For 11 crystals of space group P4/mmm we calculated the volume per atom and density with revPBE in VASP 6.6.1. The values are set out in the following table. Unlike the other columns, the mean atomic mass is fixed by the formula and not calculated.

| crystal | volume per atom (Å³) | mean atomic mass (u) | density (g/cm³) |
|---|---|---|---|
| FePt | 14.2 | 125.46 | 14.63 |
| NbRh | 16.0 | 97.91 | 10.15 |
| TaSbSe | 25.1 | 127.23 | 8.42 |
| TiPd | 15.9 | 77.14 | 8.07 |
| Zr3TiN4 | 11.7 | 47.20 | 6.67 |
| BAs | 13.2 | 42.87 | 5.40 |
| Ge | 24.7 | 72.63 | 4.88 |
| ZrB | 17.5 | 51.02 | 4.84 |
| Al2Cu | 16.7 | 39.17 | 3.90 |
| TiO | 17.2 | 31.93 | 3.08 |
| B | 8.8 | 10.81 | 2.04 |

There is a general tendency for the density to be higher where the mean atomic mass is higher. Compare Ge with Zr3TiN4: mean atomic mass 72.63 u against 47.20 u, density 4.88 g/cm³ against 6.67 g/cm³. Here the higher mean atomic mass comes with a lower density, contrary to the tendency. The lower density of Ge follows from the space its atoms occupy. Its volume per atom is 24.7 Å³, against 11.7 Å³ for Zr3TiN4, which outweighs the higher mean atomic mass. A similar mean atomic mass does not guarantee a similar density. FePt (125.46 u) and TaSbSe (127.23 u) have densities of 14.63 g/cm³ and 8.42 g/cm³ respectively. Averaged over the 3 crystals that contain boron, the density is 4.09 g/cm³. For the others the mean is 7.48 g/cm³.